Crystals that contain indium: formation energy, longitudinal speed of sound, shear modulus and Debye temperature

This table holds calculated formation energy, longitudinal speed of sound, shear modulus and Debye temperature of 9 crystals that contain indium. Method: PET-MAD-S 1.6, program: UPET. Some of these crystals exist only on paper. Calculations like these do not tell whether all of them can be made.

| crystal | formation energy (eV/atom) | longitudinal speed of sound (km/s) | shear modulus (GPa) | elastic Debye temperature (K) |
|---|---|---|---|---|
| In2Ag7Au2Sn (Amm2) | 0.04 | 3.03 | 17 | 157 |
| InCu2Au (P4/mmm) | -0.04 | 3.60 | 31 | 220 |
| Mg4AlIn3 (R-3m) | -0.07 | 4.22 | 22 | 266 |
| AlGaIn2SbAs3 (Pm) | -0.35 | 4.30 | 29 | 263 |
| Al4In2Sb4AsP (Cm) | -0.27 | 4.45 | 27 | 264 |
| Al2In4AsP5 (Pmm2) | -0.47 | 5.18 | 34 | 326 |
| ScInN2 (R3m) | -0.99 | 6.22 | 48 | 414 |
| Al2GaIn3N6 (Cm) | -0.70 | 6.93 | 85 | 538 |
| TiInN2 (P4/nmm) | -0.82 | 7.32 | 128 | 629 |

Where the longitudinal speed of sound is higher, the Debye temperature is usually higher too. The trend fails for AlGaIn2SbAs3 against Mg4AlIn3. Longitudinal speed of sound: 4.30 km/s and 4.22 km/s. Debye temperature: 263 K and 266 K. So AlGaIn2SbAs3 has the higher longitudinal speed of sound, yet its Debye temperature is lower.

Debye temperature ranges from 157 K for In2Ag7Au2Sn to 629 K for TiInN2. The 3 crystals that contain nitrogen have a mean Debye temperature of 527 K, the others one of 249 K.